Results for crystals of space group P3m1: formation energy and minimum optical phonon frequency

Calculations with PET-OMat-S in UPET provided the formation energy and minimum optical phonon frequency of the 15 crystals of space group P3m1 collected in the following table.

```
crystal    formation energy (eV/atom)  min. optical phonon at Γ (cm⁻¹)
Al3CoNiIr                      -0.711                              147
HfTiNbN3                       -1.512                              112
AlGaIn6N8                      -0.200                               80
EuSnN2                         -0.361                               77
Si4PbC5                         0.255                               71
V8Al2C3N3                      -0.759                               67
InNiAgPd                        0.029                               66
AlGa2As3                       -0.382                               55
CsNaNbSe2                      -0.586                               45
Al3CoIr4                       -0.409                               42
Co6Ni5Cu                        0.004                               36
Cd4Te2SeS                      -0.517                               25
ZrHfGeSe6                      -0.622                              -35
Fe3CoPt2                        0.017                              -56
TiZnN2                         -0.845                              -87
```

The formation energy ranges from -1.512 eV/atom for HfTiNbN3 to 0.255 eV/atom for Si4PbC5. The minimum optical phonon frequency does not follow the formation energy in any recognizable way across the crystals listed. Taken as a group, the 5 crystals that contain nitrogen reach a mean formation energy of -0.735 eV/atom. The mean for the rest of the table is -0.292 eV/atom. Where a phonon frequency in the table is negative, the value is to be read as imaginary, and the structure is accordingly not stable in this form.